Table of density of states near the Fermi level and work function for sheets that contain sulfur

This table gives density of states near the Fermi level and work function for 9 sheets that contain sulfur. The values are not measured. They were calculated with optB88-vdW, using VASP. The crystal structures were relaxed beforehand with a different method, PBE+D3(BJ).

```
crystal           form  DOS within 0.2 eV of the Fermi level (states/eV per atom)  work function (eV)
HfNb3S8       2 layers                                                       0.46               5.609
HfVS4     single layer                                                       0.47               6.053
TiSeS         2 layers                                                       0.24               5.642
WMoTe2S2  single layer                                                       0.35               5.017
HfNbS4        2 layers                                                       0.42               5.610
NbWS4     single layer                                                       0.50               6.142
Nb2CS2        2 layers                                                       0.27               5.814
VMoS4     single layer                                                       0.56               6.170
NbS2      single layer                                                       0.61               5.529
```

Knowing the work function of a crystal in this table does not tell us much about its density of states near the Fermi level. HfNb3S8 and TiSeS have nearly the same work function (5.609 eV and 5.642 eV), but clearly different densities of states near the Fermi level (0.46 states/eV per atom and 0.24 states/eV per atom).